### Values of longitudinal speed of sound and volume per atom for a set of crystals that contain aluminium

We look at 11 crystals that contain aluminium in this table. The columns hold the longitudinal speed of sound and volume per atom. Every value was calculated with UPET using PET-OMAD-S.

```
crystal         structure  longitudinal speed of sound (km/s)  volume per atom (Å³)
Sc3AlGaN5              Cm                                9.01                 10.29
InAlN2               R-3m                                7.43                 10.38
AlGa4InN6              P3                                7.06                 11.83
Al3Ru2             I4/mmm                                6.63                 13.43
ScAlRh2            P4/mmm                                5.84                 14.54
AlRu            NiAs type                                5.69                 13.76
Al2InSbP2              Cm                                5.20                 24.54
Al2Ga2SbAs3          Pmm2                                4.80                 24.22
Al2Ga2Se5S             Cm                                4.18                 21.54
AlCuAg       half-Heusler                                3.99                 16.53
Al2In2Sb3As           R3m                                3.95                 30.15
```

For Sc3AlGaN5 the longitudinal speed of sound is 9.01 km/s. No crystal in the table goes above that. For Al2In2Sb3As it is 3.95 km/s, and none goes below. Now compare volume per atom and longitudinal speed of sound. Crystals with a larger volume per atom mostly have a lower longitudinal speed of sound. This is a tendency, not a strict rule.

Here is a case that breaks the rule. Al2InSbP2 has a volume per atom of 24.54 Å³, AlCuAg one of 16.53 Å³. So the volume per atom is larger for Al2InSbP2. Its longitudinal speed of sound is 5.20 km/s, though, and that is higher than 3.99 km/s for AlCuAg. Now group the crystals. Take the 3 that contain nitrogen. Their longitudinal speed of sound averages 7.83 km/s. For the rest, the average is 5.04 km/s.